## Crystals of three elements: minimum direct gaps

The table lists the minimum direct gaps of 10 crystals of three elements, which we calculate with PBEsol+D3(BJ) in SIESTA 5.4.2. A relaxation with PBEsol provides the crystal structures used here. We take the mean atomic mass from the formula, so it does not depend on the calculations.

| crystal | structure | mean atomic mass (u) | minimum direct gap (eV) |
|---|---|---|---|
| In5As2P3 | R3m | 81.69 | 0.153 |
| Cd4HgS5 | P3m1 | 81.05 | 0.729 |
| Al2InSb3 | I-4m2 | 89.01 | 0.871 |
| GaB2Sb3 | Cc | 76.10 | 0.933 |
| GaIn3O6 | R3 | 51.02 | 1.417 |
| AlGa7P8 | P-4m2 | 47.68 | 1.448 |
| InAlN2 | I-42d | 42.45 | 1.544 |
| Ga3InO6 | R3 | 42.00 | 2.199 |
| AlB2N3 | I-4m2 | 15.10 | 3.466 |
| SiCO4 | P2 | 17.35 | 6.526 |

The minimum direct gap and the mean atomic mass run in opposite directions, with a larger minimum direct gap generally going with a lower mean atomic mass. Al2InSb3 departs from this trend: its minimum direct gap is larger than that of In5As2P3 (0.871 eV against 0.153 eV), yet its mean atomic mass is higher (89.01 u against 81.69 u).